### Results for point defects in crystals that contain aluminium: maximum shift of a host atom and outward shift of the neighbours

For 15 point defects in crystals that contain aluminium, the table gives the maximum shift of a host atom and outward shift of the neighbours. The values come from calculations with PET-OMat-S, carried out in UPET 0.3.1.

```
crystal      crystal structure                                                                      defect  max. shift of a host atom (Å)  mean outward shift of neighbours (Å)
Al2Ga3InSb6               P3m1                                  Al vacancy (site 1 of 2), cell of 35 atoms                          0.419                                −0.226
Al2Ga4P3N3                P3m1                                   P vacancy (site 2 of 3), cell of 35 atoms                          0.359                                −0.285
Al3In3SbAs5               P3m1                                  As vacancy (site 3 of 5), cell of 35 atoms                          0.352                                −0.270
Al2SbAs                    R3m                 Sb-on-Al antisite (next to 3 As and 1 Sb), cell of 28 atoms                          0.322                                 0.265
Li2VAlO4                  P2/m                                         Li-on-Al antisite, cell of 32 atoms                          0.223                                 0.162
Al4CuRh                   I422                                                Al vacancy, cell of 23 atoms                          0.172                                −0.012
AlRh3                 P6_3/mmc                                         Al-on-Rh antisite, cell of 24 atoms                          0.159                                −0.009
LiAl2Rh                 I4/mmm  Al-on-Li antisite, +2% biaxial strain in the (001) plane, cell of 32 atoms                          0.104                                 0.020
TiTa2NbAl12               Pmmm                           Nb-on-Al antisite (site 5 of 6), cell of 32 atoms                          0.062                                 0.021
AlRu                      R-3m       Ru vacancy, −1.5% biaxial strain in the (111) plane, cell of 31 atoms                          0.059                                 0.011
AlCu                      R-3m                                                Al vacancy, cell of 31 atoms                          0.058                                −0.026
AlGa3In2N6                  Pm                           Al-on-Ga antisite (site 3 of 3), cell of 24 atoms                          0.057                                −0.053
Al2Pt             antifluorite                                                Pt vacancy, cell of 47 atoms                          0.036                                −0.035
MnAlCu2                Heusler                                         Cu-on-Mn antisite, cell of 32 atoms                          0.017                                −0.017
AlN                zinc blende                                                 N vacancy, cell of 31 atoms                          0.007                                 0.001
```

Within this set, knowing the outward shift of the neighbours of a crystal says little about its maximum shift of a host atom. Of the crystals in the table, 3 contain antimony. Their maximum shift of a host atom averages 0.364 Å, against 0.109 Å for the others.